### Table of density, formation energy and volume per atom for crystals that contain tin

Here you find calculated density, formation energy and volume per atom for 15 crystals that contain tin. The method is rSCAN, and the program is GPAW 26.7.0. The mean atomic mass does not come from the calculations. You can get it from the formula alone.

| crystal | mean atomic mass (u) | density (g/cm³) | formation energy (eV/atom) | volume per atom (Å³) |
|---|---|---|---|---|
| Au2SnBi (P-6m2) | 180.4 | 12.1 | −0.0483 | 24.68 |
| LuHgSn (half-Heusler) | 164.8 | 10.3 | −0.2481 | 26.68 |
| LuAuSn (half-Heusler) | 163.5 | 11.3 | −0.8719 | 24.06 |
| LuCdSn (half-Heusler) | 135.4 | 8.6 | −0.1674 | 26.12 |
| SnSb (NiAs type) | 120.2 | 6.8 | 0.0704 | 29.29 |
| SnSb (WC type) | 120.2 | 7.3 | 0.2863 | 27.22 |
| NiRh2Sn (Heusler) | 95.8 | 10.9 | −0.2633 | 14.56 |
| TiSnBr6 (Fm-3m) | 80.8 | 3.4 | −1.1410 | 40.01 |
| SnC (zinc blende) | 65.4 | 6.8 | 0.6970 | 15.96 |
| SnC (P6_3mc) | 65.4 | 6.8 | 0.6951 | 15.94 |
| SnO2 (fluorite) | 50.2 | 7.8 | −1.6161 | 10.75 |
| SiSnC2 (P3m1) | 42.7 | 5.4 | 0.3659 | 13.09 |
| TiSnF6 (Fm-3m) | 35.1 | 3.0 | −3.1602 | 19.16 |
| Si2GeSnO8 (Immm) | 31.3 | 5.6 | −2.2511 | 9.21 |
| TiSnH6 (Fm-3m) | 21.6 | 2.8 | 0.3221 | 12.94 |

The density is highest for Au2SnBi (12.1 g/cm³) and lowest for TiSnH6 (2.8 g/cm³). As a rule, a higher mean atomic mass comes with a higher density. There may be exceptions. Not all crystals follow it. SnSb (NiAs type) has a higher mean atomic mass than SnO2, 120.2 u versus 50.2 u. Its density, however, is lower: 6.8 g/cm³ versus 7.8 g/cm³. Why is SnSb (NiAs type) less dense than SnO2? Its atoms are heavier, but they take up more room: 29.29 Å³ against 10.75 Å³. Density is mean atomic mass divided by volume per atom. So the larger volume explains it. Split the table into two groups. The 3 crystals that contain titanium have a mean density of 3.1 g/cm³. The rest have a mean of 8.3 g/cm³.